This table summarises the formation energy and minimum direct gap of 11 crystals that contain silicon. The values are not measured but were calculated with r2SCAN in GPAW. Unlike the other quantities, the mean atomic mass is not calculated but derived from the chemical formula.

| crystal | structure | formation energy (eV/atom) | mean atomic mass (u) | minimum direct gap (eV) |
|---|---|---|---|---|
| Zr2HfSiC4 | P3m1 | -0.324 | 54.63 | 1.547 |
| ZrSiO4 | P321 | -3.114 | 30.55 | 5.144 |
| SiSn5C6 | P31m | 0.544 | 57.81 | 1.753 |
| K3SiH7 | P4/mbm | -0.250 | 13.86 | 3.575 |
| Si5Ge | Imm2 | 0.008 | 35.51 | 1.258 |
| CdAu2SiS4 | I-42m | -0.384 | 82.83 | 0.512 |
| SiGe11 | P3m1 | 0.005 | 68.92 | 0.481 |
| SiO2 | P3_121 | -2.935 | 20.03 | 6.872 |
| Si7PbC8 | P3m1 | 0.011 | 31.24 | 0.968 |
| SiGeO4 | I-4 | -2.309 | 27.45 | 5.567 |
| Hf3Si3N8 | P31c | -1.327 | 52.27 | 2.967 |

The table shows a broad inverse tendency: where the minimum direct gap is larger, the mean atomic mass is usually lower. One departure concerns SiSn5C6 and Si7PbC8. With a minimum direct gap of 1.753 eV, SiSn5C6 exceeds Si7PbC8 (0.968 eV), while its mean atomic mass, at 57.81 u, is higher than that of Si7PbC8, at 31.24 u. Of the crystals in the table, 3 contain oxygen. Their mean minimum direct gap is 5.861 eV, while that of the remaining crystals is 1.633 eV.